The table lists 14 crystals of space group P-6m2 that contain lead with their mean nearest-neighbour distance and density. We calculate all values with PBEsol in VASP 6.6.1.

```
crystal,mean nearest-neighbour distance (Å),density (g/cm³)
Sc4CdPb,2.95,6.16
Y2Cd3Pb3,3.06,8.59
Cr4AlPbC2,2.17,8.03
BaNi4Si2Pb,2.49,7.80
Ag2GePbO4,2.07,7.43
Mn3Fe3Pb2,2.49,11.05
Ge3Pb,2.51,6.54
Sc4AgPb,2.92,6.27
Pt4GePb,2.65,17.68
Pd8SiPb3,2.61,12.39
SrSn2PbO6,2.23,6.95
Ag2SiPbO4,2.01,7.05
Ag2SnPbO4,2.16,7.64
Zr3Hf2Pb,3.10,10.22
```

In this table the mean nearest-neighbour distance and the density show no clear relation.

We cannot tell from these calculations whether all the crystals can be made. Some of them are so far only on paper.